Maximum atomic spin moment, density of states near the Fermi level and surface energy computed for films with (100) faces

Here are 7 films with (100) faces. For each I give the maximum atomic spin moment, density of states near the Fermi level and surface energy as I calculated them at the PBE level with GPAW 26.7.0.

| crystal | crystal structure | film | max. spin moment of an atom (μB) | DOS within 0.2 eV of the Fermi level (states/eV per atom) | surface energy (J/m²) |
|---|---|---|---|---|---|
| Co2MoB4(100) | Immm | 4.5 Å | 0.71 | 0.673 | 3.09 |
| Mn2SiGe(100) | P2_1 | 4.6 Å | 2.81 | 0.648 | 1.46 |
| FeNi(100) | P4/nmm | 5.0 Å | 2.81 | 1.395 | 2.41 |
| NbMnGe4(100) | C2/m | 16.8 Å | 2.18 | 0.490 | 0.87 |
| TiRuO4(100) | Cmmm | 6.5 Å | 1.31 | 0.439 | 0.74 |
| NbCr3C4(100) | C2/m | 4.8 Å | 1.28 | 0.607 | 2.42 |
| FeCoB2(100) | Pmn2_1 | 4.5 Å | 1.93 | 0.656 | 3.00 |

Co2MoB4(100) comes out on top in surface energy at 3.09 J/m², while TiRuO4(100) sits at the bottom with 0.74 J/m². There is a loose tendency for crystals with a higher surface energy to have a higher density of states near the Fermi level too. An exception I noticed is FeCoB2(100): its surface energy of 3.00 J/m² is above the 2.41 J/m² of FeNi(100), but its density of states near the Fermi level, 0.656 states/eV per atom, is lower than the 1.395 states/eV per atom I get for FeNi(100).